### Crystals that contain sulfur: Young's modulus, elastic constant C12 and elastic constant C11

For 7 crystals that contain sulfur, the table gives Young's modulus, elastic constant C12 and elastic constant C11 as calculated with PET-OMat-S+D3(BJ) in UPET.

```
crystal                Young's modulus (GPa)  C12 (GPa)  C11 (GPa)
Lu2ZnS4 (spinel)                          81       60.0        104
HfSnSe3S (P3m1)                           62       31.9        121
TiSn2Se5S (P3m1)                          50       32.4        108
Al5Ga3Te2Se3S3 (P3m1)                     46       21.9         88
Au3SbS3 (R3c)                             46       30.3         65
Bi3Te2S (P-3m1)                           41       28.8         65
Cd3TeSeS (P3m1)                           37       39.5         66
```

Crystals with a higher elastic constant C11 mostly have a higher Young's modulus as well. Cd3TeSeS and Au3SbS3 run against this: Cd3TeSeS has the higher elastic constant C11 (66 GPa against 65 GPa), yet its Young's modulus is lower (37 GPa against 46 GPa).